### Calculated values of mean nearest-neighbour distance, density and formation energy for crystals that contain arsenic

The table lists the mean nearest-neighbour distance, density and formation energy of 17 crystals that contain arsenic, which we calculate with PBEsol in VASP 6.6.1. Unlike the other columns, the mean atomic mass follows directly from the formula.

```
crystal        structure  mean nearest-neighbour distance (Å)  mean atomic mass (u)  density (g/cm³)  formation energy (eV/atom)
TaAs              I4_1md                                2.597                   128             12.4                       -0.60
In5As3P2             R3m                                2.587                    86              5.3                       -0.19
AlGa5Sb3As3           R3                                2.510                    80              5.2                       -0.17
Ag2AuAsS4          P-42m                                2.344                    77              5.9                        0.01
Mn2SbAs            P-3m1                                2.539                    77              7.6                       -0.08
Cd2GeSnAsP3           Pc                                2.431                    73              5.0                       -0.03
AlGaIn2As3P           Cm                                2.466                    73              4.9                       -0.28
Li2PbAsP            P4mm                                2.596                    65              5.2                       -0.09
Ga2BAs3             P3m1                                2.259                    63              5.3                       -0.04
Al3Ga3SbAs3P2       P31m                                2.420                    58              4.2                       -0.35
Al6Sb3AsP2          P31m                                2.466                    55              3.7                       -0.25
Si3As4            P6_3/m                                2.382                    55              3.7                        0.21
Ga6AsP5            P-4m2                                2.365                    54              4.4                       -0.39
Al6SbAs3P2          P31m                                2.428                    48              3.4                       -0.41
Al5InAs3P3            Cm                                2.409                    47              3.5                       -0.44
KMgAs             P6_3mc                                2.857                    46              2.4                       -0.47
Al3Ga3As2PN3        P31m                                2.052                    43              4.4                       -0.31
```

Crystals with a higher density mostly have a higher mean atomic mass as well. The tendency does not hold for Al3Ga3As2PN3 and Al6Sb3AsP2. Although Al3Ga3As2PN3 has the higher density of the two, 4.4 g/cm³ against 3.7 g/cm³, its mean atomic mass of 43 u is lower than the 55 u of Al6Sb3AsP2.

Although the atoms of Al6Sb3AsP2 are heavier, it is the less dense of the two because they take up more room, with a volume per atom of 25.0 Å³ against 16.1 Å³ for Al3Ga3As2PN3. The comparison of Mn2SbAs with In5As3P2 gives a further exception. Although Mn2SbAs has the higher density, with 7.6 g/cm³ against 5.3 g/cm³, its mean atomic mass (77 u) is lower than the value for In5As3P2 (86 u). In5As3P2 is less dense than Mn2SbAs despite its heavier atoms. The reason is the volume per atom, which is 27.1 Å³ for In5As3P2 and 16.7 Å³ for Mn2SbAs. TaAs has the highest density in the table, 12.4 g/cm³, and KMgAs has the lowest density, 2.4 g/cm³. These calculations leave open whether every crystal here can be made. Some of them exist only on paper.